### Results for point defects in crystals that contain arsenic: distance to the site's neighbours and change in volume per atom

Below, the distance to the site's neighbours and change in volume per atom are listed for 8 point defects in crystals that contain arsenic. These values were obtained from calculations with AM05 in SIESTA 5.4.2.

\begin{tabular}{lrrrr}
\hline
crystal & crystal structure & defect & mean distance to neighbours (Å) & change in volume (\%) \\
\hline
BaFe2As2 & I4/mmm & 10\% Co & 2.32 & 0.106 \\
BaRh2As2 & I4/mmm & 25\% Ru & 2.42 & 0.257 \\
Ga2AsP & R3m & 12.5\% Si & 2.39 & 0.488 \\
Ba3AsN & Pm-3m & 25\% Te & 3.90 & 0.835 \\
Li4Zn4As3P & P-43m & In-doped, cell of 24 atoms & 2.68 & 4.279 \\
In5Sb4As & R3m & 25\% Te & 2.95 & 3.982 \\
CdAs2 & I4\_122 & 25\% Bi & 2.88 & 5.559 \\
ScAl2InAs4 & P3m1 & 25\% Hg & 2.61 & 1.858 \\
\hline
\end{tabular}

A tendency can be seen for the distance to the site's neighbours to be larger where the change in volume per atom is larger. An exception is seen with In-doped Li4Zn4As3P and Ba3AsN with 25% Te: In-doped Li4Zn4As3P has the larger change in volume per atom (4.279 % against 0.835 %), yet its distance to the site's neighbours (2.68 Å) is smaller than that of Ba3AsN with 25% Te (3.90 Å). The 3 crystals that contain barium have a mean change in volume per atom of 0.399 %, and the others one of 3.233 %.